The table below collects the calculated minimum direct gaps of 15 crystals of two elements, obtained with r2SCAN+D4 in VASP. The structures used here had been relaxed beforehand with PBE+D3(BJ). The mean atomic mass in the table is not a result of the calculations but follows from the formula.

| crystal | mean atomic mass (u) | minimum direct gap (eV) |
|---|---|---|
| H2O (I4_1/amd) | 6.0 | 6.3 |
| MgCl2 (R-3m) | 31.7 | 6.4 |
| CdCl2 (R-3m) | 61.1 | 4.2 |
| ZnSe (P6_222) | 72.2 | 1.4 |
| As2Se3 (C2/m) | 77.4 | 0.8 |
| CdBr2 (R-3m) | 90.7 | 3.6 |
| In2Se3 (Pnma) | 93.3 | 1.2 |
| GaTe (P-6m2) | 98.7 | 0.9 |
| GaTe (P6_3/mmc) | 98.7 | 1.0 |
| Bi2S3 (R-3m) | 102.8 | 0.8 |
| InTe (P6_3/mmc) | 121.2 | 0.7 |
| InTe (R3m) | 121.2 | 0.6 |
| CdI2 (R3m) | 122.1 | 2.8 |
| Sb2Te3 (Pnma) | 125.3 | 0.6 |
| Bi2Te3 (R-3m) | 160.2 | 0.5 |

With 6.4 eV, MgCl2 has the largest minimum direct gap in the table, and Bi2Te3 has the smallest, at 0.5 eV. Where the mean atomic mass is higher, the minimum direct gap is usually smaller. Against this tendency, CdI2 has a higher mean atomic mass than As2Se3 (122.1 u against 77.4 u) but a larger minimum direct gap (2.8 eV against 0.8 eV). The 6 crystals that contain tellurium have a mean minimum direct gap of 0.7 eV, the others one of 3.1 eV.